Below are 8 point defects in crystals that contain carbon. The change in volume per atom and distance to the site's neighbours in the table come from GFN1-xTB calculations run in tblite.

```
crystal,crystal structure,defect,change in volume (%),mean distance to neighbours (Å)
C,R-3m,"3.12% N, −0.75% biaxial strain in the (0001) plane",-0.8,1.39
Si4PbC5,I-4,5% N,-0.4,1.97
Ti5CN4,R-3m,25% O,2.1,2.17
SiC,I-4m2,"N-doped, +1% biaxial strain in the (001) plane, cell of 32 atoms",-0.3,1.93
Ti4C3,C2/m,"6.25% Pb, +3% biaxial strain in the (10-10) plane",2.4,2.31
Ti4WC5,R-3m,8.33% Ag,-0.2,2.19
Ti5WC6,C2/m,"B-doped, cell of 36 atoms",0.9,2.17
TiSi6C7,R3m,14.3% B,3.3,2.07
```

There is a tendency for the distance to the site's neighbours to be larger where the change in volume per atom is larger. The trend breaks for TiSi6C7 with 14.3% B and Ti4WC5 with 8.33% Ag. Although TiSi6C7 with 14.3% B has the larger change in volume per atom of the two (3.3 % and -0.2 %), its distance to the site's neighbours is smaller, at 2.07 Å against 2.19 Å.